Listed are 14 crystals that contain zirconium with their mean nearest-neighbour distance and effective electron mass, all calculated with PBEsol as implemented in VASP.

```
crystal           structure  mean nearest-neighbour distance (Å)  electron mass (mₑ)
Ba4Zr3HfS12             P-1                               2.6356                 0.3
ZrSnS4                  I-4                               2.4086                 0.7
Zr2ZnPbS6              Pmm2                               2.4000                 0.6
SrCaZrHfO6            F-43m                               2.2134                 0.5
Ba2ZrHf2TiPb2O12       Fmmm                               2.1942                 0.8
PbZrO3                 Pnma                               2.1859                 0.4
PbZrO3                 Cmcm                               2.1850                 0.3
ZrSn2N4                 R3m                               2.1123                 0.2
ZrHfSn2O8              P422                               2.0360                 0.4
Ca2ZrTiO6               R3m                               2.0305                 1.0
Ca2ZrTiO6              Amm2                               2.0021                 0.8
ZrTiGe2O6              I4mm                               1.9490                 0.4
Mg4ZrGeO8               I-4                               1.8845                 0.4
ZrSiO4               Pmn2_1                               1.8629                 0.8
```

The mean nearest-neighbour distance ranges from 1.8629 Å for ZrSiO4 to 2.6356 Å for Ba4Zr3HfS12. No clear link between effective electron mass and mean nearest-neighbour distance appears among these crystals.